For 11 crystals that contain cobalt, UPET calculations at the PET-OMat-S level give the shear modulus and elastic constant C12 shown below.

| crystal | structure | shear modulus (GPa) | C12 (GPa) |
|---|---|---|---|
| VCo6Si3Ge3 | P6mm | 106 | 100 |
| Co2NiPt | I4/mmm | 94 | 149 |
| Nb3Co3Si2Ge | P-6 | 91 | 122 |
| GaInCo6N2 | P4/mmm | 85 | 117 |
| CoNi2Cu2Rh | P3m1 | 79 | 130 |
| Al2Co5Cu | P3m1 | 79 | 107 |
| Co2Pd5Pt | P4/mmm | 67 | 129 |
| CoRuO3 | R3c | 56 | 140 |
| CoNiRu2Si8 | P4mm | 44 | 123 |
| CoCu5Ag2 | P3m1 | 41 | 114 |
| Co2PCl | P-4m2 | 29 | 40 |

In this table, shear modulus and elastic constant C12 show no clear relation. Of all entries, Co2NiPt has the highest elastic constant C12 (149 GPa) and Co2PCl the lowest (40 GPa). Averaged over the 3 crystals that contain nickel, the elastic constant C12 is 134 GPa. Over the remaining crystals it is 109 GPa.